# A comparison of crystals that contain caesium by maximum atomic spin moment and band gap on the k-point mesh

For this report I calculated the maximum atomic spin moment and band gap on the k-point mesh of 14 crystals that contain caesium with r2SCAN, using VASP 6.6.1, and the results are collected in the table. The crystal structures used here had already been relaxed with PBE+U. A gap below 0.1 eV counts as zero. The mean atomic mass follows from the formula of each crystal and was not obtained from the calculations.

| crystal | max. spin moment of an atom (μB) | gap on the k-point mesh (eV) | mean atomic mass (u) |
|---|---|---|---|
| Cs2Fe2Bi2O7 (P-3m1) | 3.9 | 2.6 | 70 |
| CsFeMo2O8 (P-3m1) | 4.2 | 2.0 | 42 |
| CsTiMnF7 (Cmcm) | 4.6 | 1.9 | 37 |
| Cs3Cd2CoF9 (Amm2) | 2.8 | 1.8 | 57 |
| CsVSi3O9 (P-6c2) | 0.0 | 1.6 | 29 |
| Cs2Zn2CoO4 (C2/c) | 2.6 | 1.4 | 58 |
| CsMnSe2O8 (C2) | 3.8 | 1.1 | 39 |
| Cs2Ni2O3F2 (C2/m) | 1.8 | 0.8 | 52 |
| Cs2KVF7 (P4/mbm) | 1.0 | 0.8 | 44 |
| CsNa7Fe2O6 (C2/m) | 3.5 | 0.6 | 31 |
| Cs3VMn2O8 (P-3m1) | 1.9 | 0.2 | 49 |
| Cs2Rb2Mn2O5 (C2/c) | 3.7 | 0.2 | 57 |
| Cs2KMn2F9 (P6_3/mmc) | 3.8 | 0.2 | 42 |
| Cs4Fe3HgF12 (R-3m) | 4.1 | 0.0 | 56 |

I could not find any clear relation between the band gap on the k-point mesh and the maximum atomic spin moment in this table. At the top of the range for band gap on the k-point mesh is Cs2Fe2Bi2O7 with 2.6 eV, and at the bottom is Cs4Fe3HgF12 with 0.0 eV.